The table lists density and volume per atom for 12 elemental crystals. All values were calculated with PBEsol+D3(BJ) in the unnamed plane-wave code.

| crystal | structure | density (g/cm³) | volume per atom (Å³) |
|---|---|---|---|
| C | Fmmm | 2.29 | 8.7 |
| C | P6/mmm | 2.16 | 9.2 |
| Zn | bcc | 8.08 | 13.4 |
| P | Imma | 3.73 | 13.8 |
| Ir | Cmmm | 20.93 | 15.2 |
| Al | fcc | 2.87 | 15.6 |
| Al | hcp | 2.86 | 15.7 |
| Ag | bcc | 11.17 | 16.0 |
| Ta | bcc | 17.60 | 17.1 |
| Ge | I4_1/amd | 6.82 | 17.7 |
| Li | bcc | 0.62 | 18.5 |
| Se | P3_121 | 5.85 | 22.4 |

Sorting by density gives no clear order in volume per atom. The two look unrelated in this set. Density is the mean atomic mass divided by the volume per atom. With mass in u and volume in Å³, multiply by 1.6605 to get g/cm³. Se has the largest volume per atom, at 22.4 Å³. C (Fmmm) has the smallest, at 8.7 Å³.